Computed values of minimum direct gap, ionisation energy and electron affinity for films with (110) faces

I used GPAW with PBEsol to calculate the minimum direct gap, ionisation energy and electron affinity of 8 films with (110) faces. The table collects the results.

| crystal | crystal structure | film | minimum direct gap (eV) | ionisation energy (eV) | electron affinity (eV) |
|---|---|---|---|---|---|
| SrTe(110) | rock salt | 4.7 Å | 2.297 | 4.64 | 2.3 |
| MgZnO2(110) | P4/mmm | 8.5 Å | 2.667 | 4.58 | 3.3 |
| LiInSe2(110) | I-42d | 6.3 Å | 1.817 | 5.75 | 3.9 |
| SnSe(110) | rock salt | 12.6 Å | 0.365 | 4.41 | 4.1 |
| GaCuSe2(110) | I-42d | 11.9 Å | 0.906 | 5.16 | 4.2 |
| In5As3P2(110) | – | 11 Å, P at the surface | 0.654 | 5.03 | 4.4 |
| HgS(110) | zinc blende | 6.2 Å | 0.883 | 5.54 | 4.7 |
| AlAs(110) | zinc blende | 6.0 Å | 0.523 | 5.38 | 5.1 |

Crystals with a larger electron affinity mostly have a smaller minimum direct gap. One deviation concerns HgS(110) and SnSe(110): with 4.7 eV against 4.1 eV, HgS(110) has the larger electron affinity, yet its minimum direct gap, 0.883 eV, is larger than the 0.365 eV of SnSe(110). The minimum direct gap ranges from 0.365 eV for SnSe(110) to 2.667 eV for MgZnO2(110).